# Crystals of space group Cm compared by minimum direct gaps

For 9 crystals of space group Cm, the minimum direct gaps were calculated with PBE0@PBE in GPAW. The results are listed in the table below. The structures used here come from an earlier relaxation with PBEsol. The mean atomic masses are determined by the formulas, not by the calculations.

```
crystal	minimum direct gap (eV)	mean atomic mass (u)
AlGa2N3	4.538	35
HfW2SnN4O4	3.739	65
Sn4Se3S5	1.888	73
AlGa2Sb3	1.195	89
AlGa2P3	2.979	43
Mg6TeSe2S3	3.631	44
Al5GaP6	3.340	33
Cd2TeSe	1.918	108
AlGa2As3	1.979	65
```

With some exceptions, the crystals with larger minimum direct gaps are those with lower mean atomic masses. HfW2SnN4O4 and AlGa2P3 run against this tendency. Although the minimum direct gap of HfW2SnN4O4 is larger, 3.739 eV as against 2.979 eV, its mean atomic mass (65 u) is higher than that of AlGa2P3 (43 u). In the series AlGa2N3 4.538 eV, AlGa2P3 2.979 eV, AlGa2As3 1.979 eV, AlGa2Sb3 1.195 eV, one element is replaced at each step by the next element down its group, and the minimum direct gap decreases every time.